Below are 10 crystals that contain oxygen with their formation energy, density and volume per atom. We computed them with PBE+D3(BJ), using SIESTA. The mean atomic mass was not computed. It is taken from each formula.

| crystal | formation energy (eV/atom) | mean atomic mass (u) | density (g/cm³) | volume per atom (Å³) |
|---|---|---|---|---|
| Zn2Al3GaO8 (R-3m) | -2.49 | 29.2 | 4.914 | 9.9 |
| Al2GaInO6 (Cm) | -2.26 | 33.5 | 5.141 | 10.8 |
| NaSr2ClO6 (Fm-3m) | -1.58 | 33.0 | 4.659 | 11.8 |
| ZnO (zinc blende) | -1.45 | 40.7 | 5.563 | 12.1 |
| CaCdSi2O6 (C2/c) | -2.66 | 30.5 | 4.140 | 12.2 |
| MgZn3Cd2O6 (C2) | -1.53 | 45.1 | 5.561 | 13.5 |
| SnO2 (CdI2 type) | -1.44 | 50.2 | 6.182 | 13.5 |
| Hg6Si2O7 (C2/m) | -1.28 | 91.4 | 9.207 | 16.5 |
| RbAsO2 (Pbcm) | -1.53 | 48.1 | 4.083 | 19.6 |
| Bi2IClO2 (Pmn2_1) | -1.29 | 102.1 | 7.641 | 22.2 |

- Crystals with a higher formation energy mostly have a higher density as well.
- RbAsO2 is an exception. Its formation energy is higher than that of Zn2Al3GaO8 (-1.53 eV/atom against -2.49 eV/atom), but its density is lower (4.083 g/cm³ against 4.914 g/cm³).
- Across the table, the density ranges from 4.083 g/cm³ for RbAsO2 to 9.207 g/cm³ for Hg6Si2O7.

Calculations like these cannot tell whether each crystal can be made. Some of them exist only on paper.